The lattice parameter b and density of states near the Fermi level of 11 crystals of space group P2/m that contain tellurium were calculated with LDA in SIESTA, and the results are collected in the following table.

| crystal | b (Å) | DOS within 0.2 eV of the Fermi level (states/eV per atom) |
|---|---|---|
| PtSnTe4 | 4.1385 | 0.4 |
| MnCr3Te4 | 4.0153 | 0.7 |
| NiPdTe2Se2 | 3.7071 | 0.5 |
| ZrTiTe2Se2 | 3.6790 | 0.3 |
| NbCrTe4 | 3.6780 | 0.5 |
| VCrTe4 | 3.6593 | 0.8 |
| HfTiTe2Se2 | 3.6489 | 0.3 |
| RuMoTe2Se2 | 3.5914 | 0.5 |
| MnPdTe2Se2 | 3.5807 | 0.6 |
| CoPdTe2Se2 | 3.5621 | 0.4 |
| FePdTe2Se2 | 3.5107 | 0.7 |

The density of states near the Fermi level does not follow the lattice parameter b in any obvious way here.